The values of substitution energy, maximum gap near the Fermi level and distance to the site's neighbours shown here for 7 lead-doped crystals were obtained from calculations with rVV10, run in the unnamed plane-wave code.

| crystal | crystal structure | defect | substitution energy (eV) | max. gap near the Fermi level (eV) | mean distance to neighbours (Å) |
|---|---|---|---|---|---|
| GeSb2Te2Se2 | R3m | Pb-doped, cell of 28 atoms | -0.51 | 0.3 | 3.059 |
| HgSe | P3_221 | Pb-doped, cell of 24 atoms | -0.46 | 0.5 | 3.025 |
| Sb2TeSe2 | R3m | Pb-doped, cell of 35 atoms | -0.22 | 0.3 | 3.093 |
| SiBi4Te7 | P-3m1 | Pb-doped, cell of 48 atoms | 0.03 | 0.4 | 3.273 |
| Sb2S3 | Pnma | Pb-doped, cell of 40 atoms | 0.24 | 1.2 | 2.878 |
| Bi4Se3S3 | Pm | Pb-doped, cell of 40 atoms | 0.46 | 1.1 | 3.095 |
| BN | P6_3/mmc | Pb-doped, cell of 48 atoms | 7.93 | 2.8 | 2.262 |

There is a general tendency for a higher substitution energy to go with a larger maximum gap near the Fermi level. The comparison of Pb-doped Sb2TeSe2 with Pb-doped HgSe runs against the tendency: the substitution energy of Pb-doped Sb2TeSe2 is higher (-0.22 eV against -0.46 eV), whereas its maximum gap near the Fermi level is smaller (0.3 eV against 0.5 eV). Of the crystals in the table, 3 contain tellurium. Their mean maximum gap near the Fermi level is 0.3 eV, against 1.4 eV for the others.

Only neutral defects are considered, and their energies are defined for exchange of atoms with the pure elements.